# Crystals of space group R-3m that contain oxygen: maximum atomic spin moments

This table gives calculated values of maximum atomic spin moments for 9 crystals of space group R-3m that contain oxygen. The calculations were done with r2SCAN in VASP. These calculations start from crystal structures that had been relaxed with another method, namely PBE+U. Unlike the other columns, the mean atomic mass is simply worked out from the formula of each crystal.

| crystal | mean atomic mass (u) | max. spin moment of an atom (μB) |
|---|---|---|
| Na5Mn4FeO10 | 28 | 4.13 |
| Na3MnFe3O8 | 28 | 4.12 |
| Mg2FeNi3O8 | 29 | 3.94 |
| Li4Fe3WO8 | 32 | 3.67 |
| Li4Fe3BiO8 | 33 | 4.07 |
| Zn2CrFe3O8 | 34 | 4.12 |
| Y4V3SnO14 | 39 | 1.01 |
| Fe3Cu3MoO8 | 39 | 3.60 |
| Ni4PbO8 | 44 | 1.39 |

The maximum atomic spin moment ranges from 1.01 μB for Y4V3SnO14 up to 4.13 μB for Na5Mn4FeO10. Broadly speaking, where the maximum atomic spin moment is larger, the mean atomic mass is lower. Compare Zn2CrFe3O8 with Mg2FeNi3O8. Although Zn2CrFe3O8 has the larger maximum atomic spin moment of the two (4.12 μB and 3.94 μB), its mean atomic mass of 34 u is higher than the 29 u of Mg2FeNi3O8.